Minimum direct gap, formation energy and volume per atom for a set of crystals that contain oxygen

For 13 crystals that contain oxygen, the minimum direct gap, formation energy and volume per atom were computed with r2SCAN, using VASP. The results are given in the table.

```
crystal               minimum direct gap (eV)  formation energy (eV/atom)  volume per atom (Å³)
TiO2 (Pbca)                             2.680                      -3.367                 10.77
HfTi3O8 (Immm)                          2.536                      -3.477                 10.94
HfSnO4 (Cmmm)                           3.032                      -2.893                 12.27
Ca2ScTaO6 (Fm-3m)                       3.711                      -3.393                 12.91
ZrTiPb2O6 (I4mm)                        3.034                      -2.663                 13.49
La2ScInO6 (P4/mmm)                      3.175                      -3.119                 13.77
Ba4Zr5PbO15 (P4/mmm)                    3.853                      -3.464                 14.79
Ca3ZnO4 (Imm2)                          2.723                      -2.690                 15.23
Ba2WPbO6 (I4/m)                         2.356                      -2.579                 16.15
Na4SnO3 (Cc)                            2.286                      -1.576                 16.48
Zr7As4O8 (P-1)                          0.772                      -2.552                 16.78
LaMgPO (R-3m)                           2.429                      -2.295                 19.79
CsCa4AsO3 (P-6m2)                       2.224                      -2.107                 25.28
```

The volume per atom is largest for CsCa4AsO3 (25.28 Å³) and smallest for TiO2 (10.77 Å³). Crystals with a larger volume per atom mostly have a higher formation energy as well, though this is a tendency and not a strict rule.

Compare Ba4Zr5PbO15 with HfSnO4. Although Ba4Zr5PbO15 has the larger volume per atom (14.79 Å³ versus 12.27 Å³), its formation energy of -3.464 eV/atom is lower than the -2.893 eV/atom of HfSnO4. The same kind of deviation appears when LaMgPO is compared with Na4SnO3. The volume per atom is larger for LaMgPO than for Na4SnO3, at 19.79 Å³ and 16.48 Å³ respectively, whereas the formation energy is lower for LaMgPO than for Na4SnO3, at -2.295 eV/atom against -1.576 eV/atom. Compare Na4SnO3 and Zr7As4O8. Their volumes per atom are almost equal, 16.48 Å³ and 16.78 Å³, while the formation energy is -1.576 eV/atom for Na4SnO3 and -2.552 eV/atom for Zr7As4O8.